Table of minimum direct gap and ionisation energy for sheets that contain selenium

What follows are calculated minimum direct gap and ionisation energy for 8 sheets that contain selenium. I did the calculations in the unnamed plane-wave code at the r2SCAN+D3(BJ)-ATM level.

| crystal | form | minimum direct gap (eV) | ionisation energy (eV) |
|---|---|---|---|
| InSe | single layer | 2.093 | 6.2 |
| Y2Te2Se | turned 180°, Te over Y | 1.878 | 6.2 |
| W2SeS3 | 2 layers | 1.787 | 5.7 |
| WSeS | 4 layers | 1.658 | 5.1 |
| MoSeS | 2 layers | 1.636 | 5.5 |
| WMoSe4 | single layer | 1.592 | 5.4 |
| ZrHf2Se6 | 2 layers | 1.583 | 5.9 |
| HfTeSe | single layer | 1.002 | 5.0 |

There is a loose tendency for crystals with a larger minimum direct gap to have a higher ionisation energy too. One case that goes against this is WSeS and ZrHf2Se6: WSeS has the larger minimum direct gap of the two (1.658 eV against 1.583 eV), yet its ionisation energy of 5.1 eV is lower than the 5.9 eV of ZrHf2Se6. InSe comes out on top in minimum direct gap at 2.093 eV, while HfTeSe sits at the bottom with 1.002 eV.